For 15 point defects in crystals that contain nitrogen I computed maximum shift of a host atom, defect formation energy and outward shift of the neighbours at the SevenNet-0 level in SevenNet 0.13.0. The table gives the values.

```
crystal	crystal structure	defect	max. shift of a host atom (Å)	defect formation energy (eV)	mean outward shift of neighbours (Å)
Cu2NF	P-4m2	N vacancy, cell of 31 atoms	0.28	-1.885	-0.28
SiGeN2O	Cm	N vacancy (next to 2 Ge and 1 Si), cell of 29 atoms	0.22	2.792	-0.16
Y2ScInN4	R3m	Sc-on-Y antisite (site 2 of 2), cell of 32 atoms	0.10	-0.402	-0.08
InN	rock salt	N vacancy, cell of 31 atoms	0.07	1.750	-0.07
ZrN	I4/mmm	N vacancy, −3% biaxial strain in the (001) plane, cell of 31 atoms	0.03	-0.563	-0.02
Nb2V2CN3	Imm2	Nb-on-V antisite, cell of 32 atoms	0.10	0.512	0.06
Zr2Hf3N5	R-3m	Zr vacancy, cell of 29 atoms	0.10	2.665	0.08
Y2Sc3AlN6	P3m1	Y-on-Sc antisite (site 3 of 3), cell of 36 atoms	0.11	0.538	0.09
Si2GeN4	Cc	Ge-on-Si antisite (site 2 of 2), cell of 28 atoms	0.10	2.212	0.10
Zr3HfNbN5	Cm	Zr vacancy (site 3 of 3), cell of 29 atoms	0.17	2.405	0.10
ScAl2InN4	P3m1	In vacancy, cell of 31 atoms	0.30	4.963	0.11
Sc3AlIn3N7	Cm	Sc vacancy (site 2 of 3), cell of 27 atoms	0.18	6.451	0.15
Y3Sc2GaN6	P3m1	Y vacancy (site 3 of 3), cell of 35 atoms	0.17	6.482	0.17
Ca2NF	R-3m	N vacancy, cell of 27 atoms	0.19	2.857	0.19
Si3Ge3N8	R-3m	Si vacancy (4-fold site), cell of 27 atoms	0.25	9.289	0.22
```

In most cases I see a larger outward shift of the neighbours go along with a higher defect formation energy. An exception is the N vacancy in SiGeN2O: its defect formation energy (2.792 eV) is higher than that of the Y-on-Sc antisite in Y2Sc3AlN6 (0.538 eV), yet its outward shift of the neighbours (−0.16 Å) is smaller than that of the Y-on-Sc antisite in Y2Sc3AlN6 (0.09 Å).

Defect energies are for neutral defects, with atoms exchanged with the pure elements.